### Band gaps for a set of crystals of space group P2/c that contain oxygen

Listed are 9 crystals of space group P2/c that contain oxygen together with their band gaps. The values were calculated in VASP 6.6.1 with r2SCAN. The crystal structures had been relaxed with PBEsol before these calculations were performed. No calculation enters the mean atomic mass, which is determined by the formula of each crystal.

\begin{tabular}{lrr}
\hline
crystal & mean atomic mass (u) & band gap (eV) \\
\hline
TaInO4 & 59.96 & 4.229 \\
HfTiO4 & 48.39 & 3.346 \\
Na3SbO4 & 31.84 & 2.878 \\
MgWO4 & 45.36 & 3.721 \\
HfSnO4 & 60.20 & 4.045 \\
ScNbO4 & 33.64 & 3.996 \\
MgNb2O6 & 34.01 & 0.836 \\
YTaO4 & 55.64 & 4.501 \\
TiSiO4 & 23.32 & 3.018 \\
\hline
\end{tabular}

Of all entries, the band gap is largest for YTaO4 and smallest for MgNb2O6, the values being 4.501 eV and 0.836 eV respectively. Taken as a whole, the data suggest that a higher mean atomic mass is usually accompanied by a larger band gap.

The tendency does not hold for HfTiO4 and ScNbO4. With a mean atomic mass of 48.39 u, HfTiO4 exceeds ScNbO4 (33.64 u) in this respect, but its band gap of 3.346 eV is smaller than that of ScNbO4, which is 3.996 eV. A similar mean atomic mass does not imply a similar band gap: ScNbO4 and MgNb2O6, at 33.64 u and 34.01 u, have band gap values of 3.996 eV and 0.836 eV.